# Point defects in crystals that contain tellurium: distance to the site's neighbours, gap between filled and empty levels and substitution energy

The table below lists the distance to the site's neighbours, gap between filled and empty levels and substitution energy of 6 point defects in crystals that contain tellurium, all calculated with LDA in the unnamed plane-wave code.

```
crystal	crystal structure	defect	mean distance to neighbours (Å)	gap between filled and empty levels (eV)	substitution energy (eV)
GaTeCl	–	Si-doped, sheet, cell of 36 atoms	2.0987	0.22	1.664
TaAu3Te2S2	Cmm2	Nb-doped, −0.8% biaxial strain in the (010) plane, cell of 32 atoms	2.3266	0.59	-0.199
Mg3Cd5Te6Se2	R3m	Sb-doped, cell of 48 atoms	2.7123	0.00	1.645
MgSnTeS	R3m	Se-doped, cell of 52 atoms	2.7241	0.10	0.296
Al2GaInTeSe3	–	Pb-doped, sheet, cell of 32 atoms	2.7819	0.00	1.855
Mg5CdTe6	C2	Al-doped, cell of 36 atoms	2.8568	0.00	1.313
```

In most cases, the crystals with a larger gap between filled and empty levels show a smaller distance to the site's neighbours. Exceptions exist. For Nb-doped TaAu3Te2S2, the gap between filled and empty levels is 0.59 eV and the distance to the site's neighbours 2.3266 Å, for Si-doped GaTeCl they are 0.22 eV and 2.0987 Å, so the gap between filled and empty levels of Nb-doped TaAu3Te2S2 is larger while its distance to the site's neighbours is larger. Of the crystals listed, 3 contain magnesium. Their mean gap between filled and empty levels is 0.03 eV, while the others have a mean of 0.27 eV. All defects are neutral, and their energies refer to atoms exchanged with the pure elements.